### Volume per atom and density of crystals that contain germanium

This table covers 16 crystals that contain germanium. The columns give volume per atom and density, calculated with PBEsol in VASP 6.6.1. The mean atomic mass follows directly from the formula. It was not calculated.

| crystal | mean atomic mass (u) | volume per atom (Å³) | density (g/cm³) |
|---|---|---|---|
| Pt3IrSi2Ge2 (Pm) | 122.36 | 15.3 | 13.3 |
| RbGeI3 (R3m) | 107.76 | 39.3 | 4.6 |
| ZrHfSiGe (Pm) | 92.61 | 17.5 | 8.8 |
| NiIrSiGe (Pm) | 87.91 | 13.7 | 10.7 |
| La2AuSi3Ge3 (Amm2) | 86.33 | 21.0 | 6.8 |
| Ni3IrSi2Ge2 (Pm) | 71.22 | 13.1 | 9.0 |
| Ge4SnC (Cm) | 70.21 | 20.7 | 5.6 |
| Ni5Pd3Si2Ge6 (Pm) | 69.04 | 13.9 | 8.3 |
| Si3Ge13 (P3m1) | 64.28 | 22.2 | 4.8 |
| Sc3Co2Ge3 (Cmcm) | 58.83 | 16.0 | 6.1 |
| SiGe2 (I4_1/amd) | 57.78 | 21.7 | 4.4 |
| SiGe2Sn3N6 (C2/m) | 51.13 | 12.1 | 7.0 |
| Y3GeF5 (P-62m) | 48.26 | 17.2 | 4.7 |
| GeSnO4 (P6_3) | 42.56 | 20.4 | 3.5 |
| Si5Ge (P3m1) | 35.51 | 20.4 | 2.9 |
| Ge2SiN4 (P2_1/m) | 32.77 | 11.7 | 4.7 |

Sorted by mean atomic mass, the crystals show a mostly rising density. A crystal with a higher mean atomic mass usually has a higher density. Compare RbGeI3 and SiGe2Sn3N6. For RbGeI3, the mean atomic mass is 107.76 u, for SiGe2Sn3N6 it is 51.13 u. So the mean atomic mass of RbGeI3 is higher. But the density of RbGeI3, 4.6 g/cm³, is lower than that of SiGe2Sn3N6, 7.0 g/cm³. Volume per atom: 39.3 Å³ for RbGeI3, 12.1 Å³ for SiGe2Sn3N6. This difference outweighs the heavier atoms of RbGeI3. So RbGeI3 is less dense. Density is mean atomic mass over volume per atom. The density is highest for Pt3IrSi2Ge2 (13.3 g/cm³) and lowest for Si5Ge (2.9 g/cm³). 3 crystals contain iridium. Their mean density is 11.0 g/cm³. For the others it is 5.6 g/cm³.